Here I report calculated volume per atom and density for 16 crystals that contain antimony. All values come from PBE calculations carried out in VASP.

```
crystal      structure  volume per atom (Å³)  density (g/cm³)
Ba4Sb2O         I4/mmm                37.396              5.1
CsSb2Se6         Fd-3m                34.867              4.5
In4Sb3As          Amm2                34.782              5.4
In4Sb3As         P-4m2                34.728              5.4
In4Sb3P          P-43m                33.759              5.3
Ga4In4Sb7As         Pm                32.459              5.3
Li6SbPTe8         Amm2                29.272              4.3
CaIn2SbP        P6_3mc                29.206              4.8
Ga4Sb3As         P-43m                28.402              5.3
Ge2BiSb3Se8       C222                27.174              5.9
LaSb2As3         P-6m2                26.852              6.3
ZnHgSb          P4/nmm                26.675              8.0
Al2Ga2SbAs3         Cm                25.143              4.5
YSnSbS4          I-4m2                25.080              4.3
Ca4NbSbS8         C2/m                24.855              3.0
Au5HgSbO6        P-31c                15.262             11.7
```

- I find no clear relation between the volume per atom and the density in this set.
- The density of a crystal is its mean atomic mass divided by its volume per atom. Expressed with u and Å³, this ratio times 1.6605 is the density in g/cm³.
- The density ranges from 3.0 g/cm³ for Ca4NbSbS8 to 11.7 g/cm³ for Au5HgSbO6.